Computed values: mean nearest-neighbour distance, formation energy and density of crystals that contain niobium

GPAW was used with PBEsol to calculate the mean nearest-neighbour distance, formation energy and density of 11 crystals that contain niobium. The table gives the results. The mean atomic mass comes from the formula alone. No calculation is needed for it.

| crystal | mean nearest-neighbour distance (Å) | formation energy (eV/atom) | mean atomic mass (u) | density (g/cm³) |
|---|---|---|---|---|
| ZrTaNbGa9 (Cm) | 2.68 | −0.394 | 82.72 | 8.6 |
| NbMnTlCo (F-43m) | 2.68 | 0.265 | 102.79 | 11.5 |
| ZrNbSiGe (Pmmm) | 2.67 | −0.477 | 71.21 | 7.0 |
| Nb3Al (Pm-3n) | 2.64 | −0.187 | 76.43 | 7.5 |
| Ta3Nb3Ge2 (R32) | 2.63 | −0.271 | 120.85 | 12.0 |
| NbMoAs4 (P2/m) | 2.57 | −0.447 | 81.42 | 7.9 |
| Na2Nb3TeS6 (P-62m) | 2.52 | −1.184 | 53.72 | 4.4 |
| ZrNb3Si4 (Pm) | 2.52 | −0.720 | 60.29 | 6.4 |
| Ti7NbS8 (P-6m2) | 2.45 | −1.593 | 42.78 | 4.9 |
| Ti3NbSi2C2 (Pmm2) | 2.27 | −0.318 | 39.59 | 4.9 |
| TaNb3O8 (Cmmm) | 2.01 | −2.632 | 48.97 | 7.0 |

In most pairs of crystals, the one with the higher mean atomic mass also has the higher density. Check Na2Nb3TeS6 and Ti7NbS8 for yourself. Na2Nb3TeS6 has the higher mean atomic mass (53.72 u, against 42.78 u for Ti7NbS8), yet its density (4.4 g/cm³) is lower than that of Ti7NbS8 (4.9 g/cm³). The atoms of Na2Nb3TeS6 are heavier than those of Ti7NbS8. Na2Nb3TeS6 is still less dense. The reason is space. Its volume per atom is 20.24 Å³, while that of Ti7NbS8 is 14.43 Å³. Density is mass per atom over volume per atom, so the larger volume wins. 3 crystals in the table contain tantalum. Their mean density is 9.2 g/cm³. The others average 6.8 g/cm³. The density ranges from 4.4 g/cm³ for Na2Nb3TeS6 to 12.0 g/cm³ for Ta3Nb3Ge2.